**Change in volume per atom, maximum gap near the Fermi level, distance to the site's neighbours and maximum atomic spin moment for a set of point defects in crystals that contain potassium**

The table below lists the change in volume per atom, maximum gap near the Fermi level, distance to the site's neighbours and maximum atomic spin moment of 16 point defects in crystals that contain potassium. I calculated all values with r2SCAN in VASP.

\begin{tabular}{lrrrrrr}
\hline
crystal & crystal structure & defect & change in volume (\%) & max. gap near the Fermi level (eV) & mean distance to neighbours (Å) & max. spin moment of an atom (μB) \\
\hline
KNa2AsO4 & I-42m & Si-doped, cell of 32 atoms & -0.544 & 3.975 & 1.636 & 0.215 \\
K2BaMgP2O8 & P-3m1 & Sn-doped, cell of 42 atoms & 4.506 & 3.571 & 1.937 & 0.549 \\
KAlSiO4 & P31c & In-doped, cell of 42 atoms & 4.540 & 4.592 & 2.007 & 0.142 \\
KMgF3 & cubic perovskite & 25\% Cu & 1.087 & 4.888 & 2.017 & 0.795 \\
KNbO3 & R3m & Zr-doped, cell of 35 atoms & 1.192 & 2.574 & 2.052 & 0.074 \\
K3NaCr2O8 & P-3m1 & Sr-doped, cell of 28 atoms & -2.050 & 2.690 & 2.414 & 0.672 \\
K2NaAlF6 & Fm-3m & Pb-doped, cell of 40 atoms & 9.682 & 6.356 & 2.417 & 0.271 \\
K2PtCl4 & P4/mmm & Sb-doped, cell of 28 atoms & 1.971 & 1.184 & 2.649 & 0.341 \\
K2AgAs & Cmcm & 12.5\% Sn & 2.393 & 0.648 & 2.683 & 0.254 \\
KNa2BN2 & I4/mmm & Pb-doped, cell of 30 atoms & 4.360 & 1.287 & 2.706 & 0.233 \\
K2SnAs2 & Ibam & Bi-doped, cell of 30 atoms & 1.376 & 0.593 & 2.801 & 0.105 \\
KCrS2 & R-3m & 14.3\% Sr & 0.336 & 1.581 & 3.014 & 3.223 \\
KNaCl2 & P4/mmm & Te-doped, cell of 32 atoms & 2.986 & 3.138 & 3.211 & 0.475 \\
KBr & CsCl type & Se-doped, cell of 32 atoms & 0.236 & 3.843 & 3.455 & 0.458 \\
K2S & antifluorite & Bi-doped, cell of 24 atoms & 5.469 & 1.392 & 3.481 & 0.349 \\
KI & rock salt & Pb-doped, cell of 32 atoms & -0.096 & 3.669 & 3.545 & 0.326 \\
\hline
\end{tabular}

The maximum atomic spin moment and change in volume per atom columns show no clear relation to each other. The largest change in volume per atom in the table belongs to Pb-doped K2NaAlF6 (9.682 %), the smallest to Sr-doped K3NaCr2O8 (-2.050 %).